This table holds calculated band gap and formation energy for 14 crystals of space group Cm. The method was rev-vdW-DF2, and the program Quantum ESPRESSO. Mean atomic masses follow from the formulas alone and are not part of the computed results.

```
crystal      mean atomic mass (u)  band gap (eV)  formation energy (eV/atom)
MoPbSe2S2                   87.54           0.00                       -0.33
PtWTe4                     148.22           0.00                       -0.04
InB5P2N4                    23.90           0.00                       -0.21
GaSbTeSe2                   95.41           0.00                       -0.25
InBN2                       38.41           0.00                       -0.13
Sn2BiSb3Te8                130.89           0.15                       -0.20
AsP5                        38.30           0.25                        0.03
ZrHf2Se5S                   97.24           0.42                       -1.43
Mo2Te3S                    101.13           0.57                       -0.40
Ga3In5S8                    64.98           0.72                       -0.64
W4TeSe4S3                  106.25           0.85                       -0.62
Tl3AsSeS2                  118.74           0.86                       -0.36
AlInSe2                     74.94           1.09                       -0.65
Al3InSe4                    63.96           1.16                       -0.69
```

The formation energy ranges from -1.43 eV/atom for ZrHf2Se5S to 0.03 eV/atom for AsP5. The data indicate that a lower formation energy is usually found alongside a larger band gap. AsP5 and MoPbSe2S2 do not follow the tendency. The band gap is 0.25 eV for AsP5 and 0.00 eV for MoPbSe2S2, so larger for AsP5, while the formation energy of AsP5 (0.03 eV/atom) is higher than that of MoPbSe2S2 (-0.33 eV/atom). Of the crystals listed, 7 contain selenium. Their mean formation energy is -0.62 eV/atom, while that of the others is -0.23 eV/atom.

It should be recorded that calculations of this type do not settle whether the crystals can be made, and some have not been made.